# Crystals that contain magnesium: effective hole mass, effective electron mass, density and volume per atom

CP2K 2026.2 calculations at the LDA level gave the effective hole mass, effective electron mass, density and volume per atom of 17 crystals that contain magnesium shown in the table.

| crystal | structure | hole mass (mₑ) | electron mass (mₑ) | density (g/cm³) | volume per atom (Å³) |
|---|---|---|---|---|---|
| Mg3HgSe2S2 | P3m1 | 0.31 | 0.126 | 4.16 | 24.7 |
| Mg3ZnTe4 | Cm | 0.36 | 0.141 | 4.27 | 31.5 |
| MgZnCd2S4 | R3m | 0.36 | 0.148 | 4.10 | 22.4 |
| MgCd2S3 | P6_3mc | 0.39 | 0.149 | 4.02 | 23.8 |
| Mg3TeSe2 | Cmc2_1 | 0.48 | 0.163 | 3.53 | 28.1 |
| MgZn2CdO4 | Amm2 | 0.45 | 0.163 | 5.24 | 13.1 |
| MgZnS2 | P3m1 | 0.46 | 0.185 | 3.11 | 20.5 |
| Mg3ZnTeS3 | Amm2 | 0.33 | 0.203 | 3.16 | 23.8 |
| CaMgAlAgS4 | I-4 | 1.76 | 0.242 | 2.98 | 22.8 |
| MgPbSe2 | R3m | 0.77 | 0.291 | 5.84 | 27.7 |
| Mg3ZnSi2Ge2N8 | P1 | 1.41 | 0.311 | 4.33 | 10.8 |
| Mg3Zn2O5 | R-3m | 1.16 | 0.313 | 5.04 | 9.3 |
| MgSiAs2 | Pna2_1 | 0.28 | 0.367 | 3.65 | 23.0 |
| Mg2GeSnO4 | Cm | 1.14 | 0.381 | 5.22 | 12.1 |
| CsMgCl3 | R-3m | 1.42 | 0.408 | 3.41 | 25.7 |
| MgS2 | Pa-3 | 0.79 | 0.681 | 2.67 | 18.3 |
| Mg4Pb4SeS7 | Cm | 0.33 | 0.746 | 4.89 | 26.1 |

The density ranges from 2.67 g/cm³ for MgS2 to 5.84 g/cm³ for MgPbSe2. A clear trend of the volume per atom with the density is not found for these crystals.

Density is calculated as mean atomic mass over volume per atom. If the mass is given in u and the volume in Å³, multiplying by 1.6605 gives the density in g/cm³. The 3 crystals that contain oxygen have a mean density of 5.17 g/cm³. For the others, the mean is 3.87 g/cm³. Mg3ZnTe4 and Mg3ZnSi2Ge2N8 have nearly the same density (4.27 g/cm³ and 4.33 g/cm³) but clearly different volumes per atom (31.5 Å³ and 10.8 Å³).